Listed below are the density and formation energy of 12 crystals that contain palladium. All values were calculated with AM05 using SIESTA. Whether all of these crystals can be made is not shown by calculations of this kind. Some of them exist only on paper.

| crystal | density (g/cm³) | formation energy (eV/atom) |
|---|---|---|
| Pd4PtRuBi6 (R-3) | 12.33 | −0.131 |
| NiPd3Si2Ge2 (Pm) | 8.25 | −0.485 |
| AlIn3Pd2 (Cmmm) | 7.85 | −0.391 |
| Ag2PdSnO4 (I-4m2) | 8.21 | −0.560 |
| SrCaPd4P4 (Cmmm) | 6.69 | −0.932 |
| PdPtTe2Se2 (P2) | 8.73 | −0.263 |
| Pd2RuBi3 (R-3c) | 11.95 | −0.024 |
| PdPtSe4 (P2/m) | 8.32 | −0.278 |
| MgPd3 (Cu3Au type) | 9.62 | −0.435 |
| Ag2PdSiO4 (I-4m2) | 7.33 | −0.696 |
| PdBiSb (P-1) | 10.08 | −0.241 |
| InAuPd2 (P-3m1) | 12.99 | −0.182 |

A tendency is seen for the density to be higher in crystals whose formation energy is higher. An exception is AlIn3Pd2: its formation energy is higher than that of NiPd3Si2Ge2 (−0.391 eV/atom against −0.485 eV/atom), yet its density is lower (7.85 g/cm³ against 8.25 g/cm³).